## Screening results: outward shift of the neighbours and maximum shift of a host atom for point defects in crystals that contain germanium

Here are 18 point defects in crystals that contain germanium with their outward shift of the neighbours and maximum shift of a host atom. Every value was computed with MACE-MPA-0, and the runs were done in MACE 0.3.16.

| crystal | crystal structure | defect | mean outward shift of neighbours (Å) | max. shift of a host atom (Å) |
|---|---|---|---|---|
| Ge5Sn | P3m1 | Sn vacancy, cell of 23 atoms | -0.44 | 0.49 |
| SiGeSn2O8 | Immm | O vacancy (next to 1 Ge, 1 Si and 1 Sn), cell of 23 atoms | -0.20 | 0.81 |
| GeSn3O8 | Pmmm | Sn vacancy (site 1 of 3), cell of 23 atoms | 0.05 | 0.07 |
| Ru4Si3Ge | R3 | Ge vacancy, cell of 31 atoms | -0.06 | 0.14 |
| SiGe2 | P3m1 | Ge-on-Si antisite (site 1 of 2), cell of 24 atoms | 0.04 | 0.05 |
| Ti3Co3Si2Ge | P-62m | Ti-on-Si antisite, cell of 27 atoms | 0.08 | 0.15 |
| Si8Ge3Sn | P3m1 | Ge vacancy (site 3 of 3), cell of 35 atoms | -0.20 | 0.29 |
| Si4GeSnN8 | Pm | Ge-on-Si antisite (site 1 of 4), cell of 28 atoms | 0.08 | 0.09 |
| Si2Ge3SnN8 | Imm2 | Sn-on-Si antisite, cell of 28 atoms | 0.18 | 0.22 |
| Si7Ge3 | R3m | Ge vacancy (site 3 of 3), cell of 29 atoms | -0.35 | 0.40 |
| SiGe | Cm | Ge vacancy (site 3 of 4), cell of 31 atoms | -0.62 | 2.18 |
| Ge7Sn | Pmm2 | Sn-on-Ge antisite (site 3 of 7), cell of 32 atoms | 0.12 | 0.13 |
| Si5GeN8 | I-4 | Si vacancy (site 1 of 2), cell of 55 atoms | 0.20 | 0.30 |
| Al2Ga2GeO8 | Cm | O vacancy (site 4 of 8), cell of 25 atoms | -0.08 | 0.55 |
| Si2GeN4 | Pm | Si vacancy (site 4 of 4), cell of 27 atoms | 0.34 | 0.85 |
| SiGeO4 | P-42_1m | Ge vacancy, cell of 23 atoms | 0.08 | 0.12 |
| In2SiGeO7 | Cm | In vacancy, cell of 32 atoms | 0.27 | 0.66 |
| Si5Ge | Cmc2_1 | Si vacancy (site 2 of 5), cell of 35 atoms | -0.20 | 0.44 |

Across this set, knowing the maximum shift of a host atom of a crystal says little about its outward shift of the neighbours. The largest outward shift of the neighbours belongs to the Si vacancy in Si2GeN4 and the smallest outward shift of the neighbours to the Ge vacancy in SiGe, with 0.34 Å and -0.62 Å respectively. Of all the crystals, 4 contain nitrogen. Their mean outward shift of the neighbours is 0.20 Å, against -0.11 Å for the remaining ones.